Using Quantum ESPRESSO at the PBEsol level, the bulk modulus, heat capacity at 300 K and elastic constant C33 were computed for 6 crystals that contain germanium, and the table below reports them. No calculation is needed for the mean atomic mass, since it follows from the formula alone.

```
crystal          mean atomic mass (u)  bulk modulus (GPa)  isobaric heat capacity at 300 K (J/(K·mol of atoms))  C33 (GPa)
GeO2 (I-42d)                     34.9                27.0                                                    18       47.9
GeO2 (P4_12_12)                  34.9                18.1                                                    18       40.6
ZrGeO4 (I4_1/a)                  38.0               223.9                                                    18      322.7
SiGe (P-3m1)                     50.4                81.1                                                    22      185.4
HfGeO4 (I4_1/a)                  52.5               233.1                                                    18      344.6
GeTe (R3m)                      100.1                44.2                                                    25       56.8
```

The highest elastic constant C33 in this set belongs to HfGeO4 (344.6 GPa), and the lowest elastic constant C33 belongs to GeO2 (P4_12_12) (40.6 GPa). Whether the table is sorted by bulk modulus or by elastic constant C33, the crystals appear in the same sequence.